Computed maximum zone-centre phonon frequency without LO shift, density and volume per atom for a set of crystals that contain aluminium

Calculations with PET-OMat-S in UPET 0.3.1 gave the maximum zone-centre phonon frequency without LO shift, density and volume per atom of 10 crystals that contain aluminium, which the table reports.

| crystal | structure | max. phonon at Γ, no LO shift (cm⁻¹) | density (g/cm³) | volume per atom (Å³) |
|---|---|---|---|---|
| V3Al3P8 | R3 | 447 | 2.6 | 22.10 |
| ScAlN2 | R3m | 679 | 3.3 | 12.65 |
| AlGaSbP | Pmm2 | 381 | 4.1 | 25.21 |
| NbAl3 | I4/mmm | 350 | 4.5 | 16.03 |
| AlGa3Sb2As2 | P3m1 | 343 | 4.8 | 26.99 |
| AlAuC2N4 | C2/m | 2193 | 5.1 | 12.26 |
| Al3AgSn | Cm | 312 | 5.3 | 19.24 |
| Al2InN3 | I4/mmm | 709 | 5.7 | 10.20 |
| La2MnAlSe6 | Fm-3m | 287 | 5.8 | 23.88 |
| Ta6Al7 | R-3m | 509 | 10.0 | 16.31 |

The maximum zone-centre phonon frequency without LO shift ranges from 287 cm⁻¹ for La2MnAlSe6 to 2193 cm⁻¹ for AlAuC2N4. Across the table, the volume per atom mostly decreases as the maximum zone-centre phonon frequency without LO shift increases. The tendency does not hold for AlGaSbP compared with Al3AgSn. Although the maximum zone-centre phonon frequency without LO shift of AlGaSbP is higher, at 381 cm⁻¹ against 312 cm⁻¹, its volume per atom of 25.21 Å³ is larger than the 19.24 Å³ of Al3AgSn. For the 3 crystals that contain nitrogen, the mean maximum zone-centre phonon frequency without LO shift is 1194 cm⁻¹. The remaining entries average 376 cm⁻¹.

Not all of these crystals are necessarily possible to make. Calculations of this type cannot decide that, and some exist only on paper.